## Crystals that contain magnesium: band gap, density and volume per atom

Listed are 11 crystals that contain magnesium with their band gap, density and volume per atom, all computed at the LDA level in VASP.

| crystal | structure | band gap (eV) | density (g/cm³) | volume per atom (Å³) |
|---|---|---|---|---|
| CaMg2Te3 | P-3m1 | 0.997 | 4.9 | 26.732 |
| MgCu3O4 | P3m1 | 0.000 | 5.3 | 10.921 |
| MgZn3CdS5 | R3m | 1.631 | 4.0 | 20.311 |
| MgPd | CsCl type | 0.000 | 7.2 | 15.001 |
| MgSi2GeN4 | I-4 | 0.000 | 3.9 | 11.164 |
| MgCdSe2 | P3m1 | 1.271 | 4.6 | 26.381 |
| MgCuO2 | P-6m2 | 0.000 | 4.8 | 10.431 |
| MgCu2 | cubic Laves | 0.000 | 6.2 | 13.415 |
| MgScGaO4 | R3m | 3.391 | 4.4 | 10.926 |
| MgHfBi2O6 | R3 | 3.025 | 9.2 | 12.878 |
| MgHf2ZnO6 | R3 | 4.576 | 8.1 | 11.061 |

- CaMg2Te3 has the largest volume per atom in the table (26.732 Å³), MgCuO2 the smallest volume per atom (10.431 Å³).
- Knowing the volume per atom says little here about the band gap.
- For MgCu3O4 the volume per atom is 10.921 Å³ and the band gap is 0.000 eV. For MgHf2ZnO6 they are 11.061 Å³ and 4.576 eV, so only the band gap differs clearly.